For 6 crystals of space group Pmc2_1, minimum direct gaps were computed at the B3LYP level using VASP and are summarized in the table. Input structures were relaxed with r2SCAN in a separate step. Unlike the other columns, the mean atomic mass follows from the chemical formula rather than from calculation.

\begin{tabular}{lrr}
\hline
crystal & mean atomic mass (u) & minimum direct gap (eV) \\
\hline
MgCdTe2 & 98 & 2.69 \\
HgCdTe2 & 142 & 0.94 \\
HfSiC2 & 58 & 1.62 \\
ZnCdTe2 & 108 & 2.08 \\
CdPbTe2 & 144 & 2.48 \\
TiSiC2 & 25 & 1.90 \\
\hline
\end{tabular}

The data give no consistent trend linking mean atomic mass to minimum direct gap. The minimum direct gap ranges from 0.94 eV for HgCdTe2 to 2.69 eV for MgCdTe2.